# Lattice parameter b, formation energy and volume per atom of crystals of space group Ama2 that contain antimony

I calculated the lattice parameter b, formation energy and volume per atom of 6 crystals of space group Ama2 that contain antimony with r2SCAN, using VASP, and collect the results in the table below.

```
crystal,b (Å),formation energy (eV/atom),volume per atom (Å³)
Ta2NbSb,7.46,-0.2217,18.4
TaNb2Sb,7.47,-0.2927,18.4
Al2Ga2SbAs2P,8.13,-0.4514,23.6
MgGeSbAs,8.67,-0.1681,28.2
Zn2SnPbSb2As2,8.69,-0.0972,29.0
AlGaInBiSb4,9.08,-0.0457,34.2
```

On the whole, the volume per atom rises with the lattice parameter b: where the lattice parameter b is larger, the volume per atom is mostly larger too.